# Elastic constant C33 and Debye temperature for a set of crystals of four elements

Listed are 8 crystals of four elements and their elastic constant C33 and Debye temperature. The calculations used SevenNet-0 and were carried out in SevenNet. The mean atomic mass comes from the formula alone, not from the calculations.

```
crystal             C33 (GPa)  elastic Debye temperature (K)  mean atomic mass (u)
In4Sb2AsP (R3m)          62.9                          162.3                   101
TaWMoP3 (P3m1)          413.8                          337.8                    92
Hf2TiCN2 (P3m1)         377.9                          485.7                    74
KLiNb2Se4 (P-3m1)       105.5                          272.3                    68
Zn2InAgS4 (I-42m)        81.9                          254.9                    60
Ti4Ru2CN (P-3m1)        368.1                          432.1                    52
Al4CoNi2Ru (R-3m)       278.4                          387.4                    48
LaTiAl2O6 (P4/mmm)      362.7                          622.9                    34
```

Where the elastic constant C33 is higher, the Debye temperature is mostly higher too. Compare TaWMoP3 with LaTiAl2O6. With 413.8 GPa against 362.7 GPa, TaWMoP3 has the higher elastic constant C33. Its Debye temperature, however, is lower, at 337.8 K against 622.9 K.